## Calculated minimum direct gaps of crystals that contain carbon

Given: the minimum direct gaps of 6 crystals that contain carbon, as calculated with RPBE in VASP 6.6.1. Before these calculations, the crystal structures were relaxed with PBEsol. Unlike the other columns, the mean atomic mass comes from the formula, not from the calculations.

| crystal | mean atomic mass (u) | minimum direct gap (eV) |
|---|---|---|
| SiCO4 (P2) | 17.3 | 6.76 |
| SiC (P6_3mc) | 20.0 | 3.35 |
| SiGeSnCO8 (Imm2) | 30.0 | 2.23 |
| HfSi3C4 (P3m1) | 38.8 | 0.98 |
| ZrC (P6_3mc) | 51.6 | 0.77 |
| ZrC (R3m) | 51.6 | 0.73 |

Where the minimum direct gap is larger, the mean atomic mass tends to be lower. SiCO4 has the largest minimum direct gap in the table, 6.76 eV. ZrC (R3m) has the smallest minimum direct gap, 0.73 eV.